This table collects calculated minimum direct gap and layer spacing for 10 sheets that contain selenium, obtained with r2SCAN+D4 in the unnamed plane-wave code.

| crystal | form | minimum direct gap (eV) | layer spacing (Å) |
|---|---|---|---|
| InSe | 3 layers | 1.90 | 4.749 |
| AlIn3Se4 | 4 layers | 1.92 | 4.886 |
| MgSbSe3 | 3 layers | 1.59 | 6.919 |
| GaSe | 2 layers | 2.10 | 8.078 |
| Ga3InSe4 | 2 layers | 1.82 | 8.170 |
| In2SeS | 2 layers | 1.67 | 8.176 |
| GaInSe2 | 3 layers | 1.22 | 8.347 |
| In6Te2Se3S | 2 layers | 1.47 | 8.710 |
| In2TeSe | 3 layers | 0.92 | 8.714 |
| Bi4SeS5 | 2 layers | 1.00 | 9.533 |

The largest layer spacing in the table belongs to Bi4SeS5 (9.533 Å), the smallest to InSe (4.749 Å). Where the minimum direct gap is larger, the layer spacing is usually smaller. The tendency does not hold for GaSe and InSe. With 2.10 eV against 1.90 eV, GaSe leads in minimum direct gap, while its layer spacing of 8.078 Å is larger than the 4.749 Å of InSe.